### Crystals of space group I4/mmm: net spin moments per atom

We calculated the net spin moments per atom of 7 crystals of space group I4/mmm. The method was PW91. The program was FLEUR MaX-R8.1. The results are collected in the table below. The structures used here were not relaxed with the same method. They were relaxed beforehand with PBE. The column with the mean atomic mass needs no calculation. You can get it from the formula alone.

```
crystal   net moment per atom (μB)  mean atomic mass (u)
CrN                          0.000                    33
Sr3Ru2O7                     0.330                    48
SrCo2As2                     0.202                    71
Fe2Pd                        1.937                    73
EuNi2As2                     1.363                    84
EuRh2As2                     1.422                   102
EuMnSb2                      2.622                   113
```

- Which crystal has the largest net spin moment per atom? The answer is EuMnSb2, with 2.622 μB. The smallest net spin moment per atom is found for CrN, with 0.000 μB.
- A pattern appears when we sort by mean atomic mass. As the mean atomic mass becomes higher, the net spin moment per atom mostly becomes larger. Some crystals may break the pattern.
- Be careful with this trend. For SrCo2As2, the mean atomic mass is 71 u and the net spin moment per atom is 0.202 μB. For Sr3Ru2O7, the mean atomic mass is 48 u and the net spin moment per atom is 0.330 μB. Here the higher mean atomic mass comes with a net spin moment per atom that is smaller.